### Calculated band gap and surface energy of films with (110) faces that contain hydrogen

For 9 films with (110) faces that contain hydrogen we calculated the band gap and surface energy with r2SCAN, using VASP 6.6.1. The results are collected in the table below.

```
crystal	crystal structure	film	band gap (eV)	surface energy (J/m²)
Na2PtH6(110)	Fm-3m	5.1 Å	4.62	0.298
H4BrN(110)	P-43m	5.6 Å	4.47	0.200
NaHS(110)	P2_1/m	8.7 Å	3.92	0.177
Cs2PtH3F3(110)	Fmm2	9.3 Å	2.91	0.177
NaLiSiH6(110)	F-43m	5.0 Å	2.80	0.416
SrCaOsH6(110)	F-43m	5.2 Å	2.46	0.742
SrH2(110)	fluorite	8.3 Å	2.04	0.533
TiH2(110)	fluorite	13.9 Å	0.00	1.723
ScH2(110)	fluorite	10.0 Å	0.00	1.342
```

Of the crystals in the table, 3 contain sodium. Their mean surface energy is 0.297 J/m², whereas the remaining crystals average 0.786 J/m². In general, the band gap tends to be smaller where the surface energy is higher. This tendency is not without exceptions. Na2PtH6(110) has a higher surface energy than Cs2PtH3F3(110) (0.298 J/m² against 0.177 J/m²), yet its band gap is larger (4.62 eV against 2.91 eV).